Computed elastic constant C13, volume per atom, elastic constant C44 and Poisson's ratio for crystals that contain germanium

This table brings together 10 crystals that contain germanium and their elastic constant C13, volume per atom, elastic constant C44 and Poisson's ratio. The numbers come from PET-OMat-S calculations run in UPET.

```
crystal     structure  C13 (GPa)  volume per atom (Å³)  C44 (GPa)  Poisson's ratio
Si3Ge           P-4m2       51.0                 21.13       69.1             0.21
Si13Ge            R3m       37.0                 20.62       52.7             0.22
Be2GeSnAs4        I-4       41.7                 21.56       51.8             0.22
SrMgGe          P-6m2       22.6                 28.53       17.1             0.26
MgCu2GeTe4        I-4       37.2                 29.21       25.1             0.32
Hf5GeN8          R-3m      128.1                 12.90       42.5             0.35
CaCu2GeSe4      I-42m       43.6                 24.61       21.6             0.37
CoNi3SiGe        P3m1      104.9                 11.30       51.7             0.37
Zn2NiAuGe2        R3m       79.0                 17.22       19.2             0.41
Zn2CuAuGe2        R3m       73.6                 17.84       18.5             0.41
```

If you sort the crystals by volume per atom, the elastic constant C13 generally falls as you go, if not at every single step. Not all crystals follow this pattern. The volume per atom is larger for CaCu2GeSe4 (24.61 Å³) than for Si13Ge (20.62 Å³), whereas the elastic constant C13 of CaCu2GeSe4 (43.6 GPa) is higher than that of Si13Ge (37.0 GPa). The volume per atom ranges from 11.30 Å³ for CoNi3SiGe up to 29.21 Å³ for MgCu2GeTe4.